Calculations with r2SCAN+rVV10, run in the unnamed plane-wave code, provide the maximum atomic spin moment and density of states near the Fermi level of the 17 crystals that contain cobalt listed below. The atomic positions and cell shapes had been optimized beforehand with PBE. The mean atomic mass given in the table is derived from the composition rather than from the calculations.

| crystal | structure | max. spin moment of an atom (μB) | mean atomic mass (u) | DOS within 0.2 eV of the Fermi level (states/eV per atom) |
|---|---|---|---|---|
| Co3Mo | P6_3/mmc | 0.82 | 68 | 0.671 |
| Co2CuGe2 | Pmma | 0.83 | 65 | 0.414 |
| Co3Ge2 | P-6m2 | 1.40 | 64 | 0.871 |
| Co9Ag | Amm2 | 1.99 | 64 | 0.724 |
| InCoAgSb | Pmn2_1 | 1.15 | 101 | 0.357 |
| Co9Cu | Amm2 | 1.94 | 59 | 0.735 |
| Al2CoRh | P4/mmm | 0.65 | 54 | 0.269 |
| Co2Cu | I4/mmm | 1.89 | 60 | 0.752 |
| Co3PtSi2Ge2 | Amm2 | 0.94 | 72 | 0.323 |
| Co2PdPt | Pmmm | 2.21 | 105 | 0.806 |
| MnCo2Ni | Pmm2 | 3.38 | 58 | 0.806 |
| ScTaCo2 | P4/mmm | 1.40 | 86 | 0.523 |
| FeCoNi | P3m1 | 2.89 | 58 | 0.950 |
| CoCuAuPt | Pmm2 | 2.22 | 129 | 0.415 |
| Co3RuSi4 | R3 | 0.49 | 49 | 0.406 |
| LuMnCoSi2 | I-4m2 | 2.80 | 69 | 0.512 |
| Fe3Co2Ni | P-3m1 | 3.12 | 57 | 1.120 |

Among the crystals in the table, Fe3Co2Ni has the highest density of states near the Fermi level, at 1.120 states/eV per atom, while Al2CoRh has the lowest, at 0.269 states/eV per atom. As a rule, those crystals whose density of states near the Fermi level is higher also have a maximum atomic spin moment that is larger. Not every pair follows the trend. Co3Ge2, whose density of states near the Fermi level is higher than that of LuMnCoSi2 (0.871 states/eV per atom versus 0.512 states/eV per atom), has a maximum atomic spin moment of 1.40 μB, which is smaller than the 2.80 μB found for LuMnCoSi2. Averaged over the 3 crystals that contain nickel, the density of states near the Fermi level is 0.959 states/eV per atom. For the remaining crystals the average is 0.556 states/eV per atom.